Calculations with MACE-MPA-0 in MACE were carried out for 13 crystals of space group Amm2. The table gives the resulting mean nearest-neighbour distance, formation energy and density. Mean atomic masses are included for reference. They follow from the formula and are not outputs of the calculations.

| crystal | mean nearest-neighbour distance (Å) | mean atomic mass (u) | formation energy (eV/atom) | density (g/cm³) |
|---|---|---|---|---|
| Al2CoNi4Si3 | 2.40 | 43 | −0.49 | 6.3 |
| Zn3AlInPt3 | 2.61 | 115 | −0.45 | 12.2 |
| ZrNbSi8Ge2 | 2.52 | 46 | 0.02 | 4.5 |
| Si5Ge3 | 2.39 | 45 | 0.01 | 3.5 |
| ZrVW2N2 | 2.05 | 90 | −0.56 | 11.6 |
| MnFePdPt5 | 2.76 | 149 | −0.28 | 16.4 |
| Ni2Pd4Si3 | 2.38 | 70 | −0.64 | 8.7 |
| Sc3BiS2O4 | 2.28 | 47 | −2.49 | 5.2 |
| Ca2HfSnO6 | 2.11 | 47 | −2.86 | 5.6 |
| Ba3ZrTiSnO9 | 2.21 | 54 | −2.97 | 6.3 |
| RhRu7 | 2.65 | 101 | 0.00 | 12.1 |
| ScNb2AlPb4O12 | 2.05 | 64 | −2.33 | 7.8 |
| Ba2TiSnO6 | 2.14 | 54 | −2.77 | 6.3 |

In general, the formation energy is higher where the mean nearest-neighbour distance is larger, with some exceptions. The tendency does not hold for Ba3ZrTiSnO9 and ZrVW2N2: with 2.21 Å the mean nearest-neighbour distance of Ba3ZrTiSnO9 is larger than the 2.05 Å of ZrVW2N2, while the formation energy of Ba3ZrTiSnO9, −2.97 eV/atom, is lower than that of ZrVW2N2, −0.56 eV/atom.

These results do not demonstrate that all of the crystals can be made, and some exist only as hypothetical structures.